**Table of density, formation energy and transverse speed of sound for crystals that contain sulfur**

Below are 12 crystals that contain sulfur. For each, the table gives density, formation energy and transverse speed of sound as calculated with PET-OMAD-S in UPET 0.3.1.

| crystal | structure | density (g/cm³) | formation energy (eV/atom) | transverse speed of sound (km/s) |
|---|---|---|---|---|
| CuGePS | R3m | 4.5 | -0.255 | 2.858 |
| Zn2CdHgS4 | P3m1 | 5.4 | -0.587 | 2.050 |
| Li4Cd2GeSnS8 | Pm | 3.4 | -0.869 | 2.161 |
| CdHg3TeS3 | P3m1 | 7.1 | -0.255 | 1.344 |
| Cd5SeS4 | Cm | 5.0 | -0.617 | 1.777 |
| Hg3SeS2 | Imm2 | 7.8 | -0.190 | 1.353 |
| Li2AlBS4 | I-4 | 2.2 | -1.043 | 3.346 |
| MgAl3InCdS8 | R3m | 3.5 | -1.019 | 2.960 |
| Zn4TeSe2S | Amm2 | 5.2 | -0.606 | 2.252 |
| Ca2Mg4Te3S3 | C2/m | 3.9 | -1.326 | 2.613 |
| Zn2SeS | P-4m2 | 4.8 | -0.743 | 2.517 |
| K8SeS3 | Pm-3m | 2.0 | -1.085 | 2.243 |

For transverse speed of sound, the top value is 3.346 km/s, for Li2AlBS4. The bottom value is 1.344 km/s, for CdHg3TeS3. Transverse speed of sound and density tend to move in opposite directions. Where the transverse speed of sound is higher, the density is mostly lower. An example that breaks the trend is CuGePS, whose transverse speed of sound of 2.858 km/s is higher than the 2.243 km/s of K8SeS3, but whose density of 4.5 g/cm³ is higher than the 2.0 g/cm³ of K8SeS3. Zn2SeS and Li4Cd2GeSnS8 do not follow the trend either. The transverse speed of sound of Zn2SeS (2.517 km/s) is higher than that of Li4Cd2GeSnS8 (2.161 km/s), but the density of Zn2SeS (4.8 g/cm³) is higher than the density of Li4Cd2GeSnS8 (3.4 g/cm³). Crystals that contain mercury number 3. On average their transverse speed of sound is 1.582 km/s. For the remaining crystals it is 2.525 km/s. Zn4TeSe2S and K8SeS3 have nearly the same transverse speed of sound, 2.252 km/s and 2.243 km/s. Their density differs clearly: 5.2 g/cm³ for Zn4TeSe2S, 2.0 g/cm³ for K8SeS3.